The table below lists the density and volume per atom of 14 crystals that contain oxygen, as calculated with MACE-MPA-0 in MACE.

| crystal | structure | density (g/cm³) | volume per atom (Å³) |
|---|---|---|---|
| BaSrHf6O12 | R3m | 9.16 | 13.48 |
| RhIrO4 | Pmn2_1 | 9.02 | 11.02 |
| Ce2HfO6 | P-3m1 | 8.08 | 12.67 |
| Ag2PbO2 | C2/c | 8.05 | 18.77 |
| Ag2ReMoO6 | R-3 | 8.03 | 12.29 |
| GdGaO3 | R3c | 7.84 | 11.65 |
| La2NiSnO6 | P4/mmm | 7.05 | 12.99 |
| Lu2YScO6 | R32 | 6.98 | 13.80 |
| LaTaO4 | I-4m2 | 6.46 | 16.45 |
| MgZn4CdO6 | Cmmm | 6.35 | 10.76 |
| Zr3GeO8 | I4/mmm | 5.99 | 10.96 |
| Zr2N2O | Cc | 5.67 | 13.26 |
| HfAl4Si2GeO14 | Cm | 4.33 | 11.14 |
| Mg4TeO7 | F-43m | 3.41 | 13.66 |

The volume per atom ranges from 10.76 Å³ for MgZn4CdO6 to 18.77 Å³ for Ag2PbO2. In these data the volume per atom shows no consistent dependence on the density.

In terms of atomic quantities, density is the ratio of mean atomic mass to volume per atom. A factor of 1.6605 converts this ratio from u per Å³ to g/cm³. A similar density does not imply a similar volume per atom: Ag2PbO2 and Ag2ReMoO6 have densities of 8.05 g/cm³ and 8.03 g/cm³ but volumes per atom of 18.77 Å³ and 12.29 Å³.